The following table summarises calculated minimum direct gaps for 13 crystals of two elements, obtained with SCAN in GPAW 26.7.0. All structures entering these calculations had previously been relaxed with r2SCAN+D3(BJ). The column for the mean atomic mass requires no calculation, as its values are determined by the chemical formula alone.

```
crystal           mean atomic mass (u)  minimum direct gap (eV)
SiTe2 (Ibam)                     94.43                    0.532
BiI (C2/m)                      167.94                    0.661
SnI4 (P-43m)                    125.26                    1.205
GaSe (P6_3mc)                    74.35                    1.370
GeC (P6_3/mmc)                   42.32                    1.483
SiC (P6_3/mmc)                   20.05                    1.974
PbF4 (I4/mmm)                    56.64                    2.749
SiI3 (C2/m)                     102.20                    3.096
GeO2 (CdI2 type)                 34.88                    4.006
CdCl2 (R-3m)                     61.10                    4.269
HBr (I4mm)                       40.46                    4.732
HBr (Cmc2_1)                     40.46                    5.212
SiCl3 (C2/m)                     33.61                    5.441
```

The mean atomic mass and the minimum direct gap broadly move in opposite directions. Where the mean atomic mass is higher, the minimum direct gap is usually smaller. The trend does not hold for every pair. For CdCl2 the mean atomic mass is 61.10 u, higher than the 20.05 u of SiC, but the minimum direct gap of CdCl2 is 4.269 eV, which is larger than the 1.974 eV found for SiC. Among all entries, the largest minimum direct gap is found for SiCl3 and the smallest minimum direct gap for SiTe2, with values of 5.441 eV and 0.532 eV respectively.